The table lists minimum direct gap, density and volume per atom for 7 crystals of space group Fm-3m, calculated with PBE+D3(BJ) in Quantum ESPRESSO. The mean atomic mass is not a calculated result. It follows from the formula.

```
crystal	minimum direct gap (eV)	density (g/cm³)	volume per atom (Å³)	mean atomic mass (u)
LuAl2BiO6	2.56	8.701	10.2	53
Rb3Sb	0.80	3.748	41.9	95
Na3Sb	0.62	3.166	25.0	48
Cs3Bi	0.82	5.075	49.7	152
KNaZn2F6	3.53	3.812	13.4	31
Li3Bi	1.40	5.513	17.3	57
K3Bi	0.40	3.577	37.9	82
```

Of all entries, LuAl2BiO6 has the highest density, 8.701 g/cm³, and Na3Sb the lowest, 3.166 g/cm³. Crystals with a higher density tend to have a larger minimum direct gap as well.

Compare Li3Bi with KNaZn2F6: the density of Li3Bi is higher at 5.513 g/cm³ (against 3.812 g/cm³), but its minimum direct gap of 1.40 eV is smaller than the 3.53 eV of KNaZn2F6. Compare Rb3Sb and KNaZn2F6. Their densities nearly match at 3.748 g/cm³ and 3.812 g/cm³, while their minimum direct gaps stand clearly apart at 0.80 eV and 3.53 eV. Splitting the table gives a mean density of 5.716 g/cm³ for the 4 crystals that contain bismuth and 3.575 g/cm³ for the rest.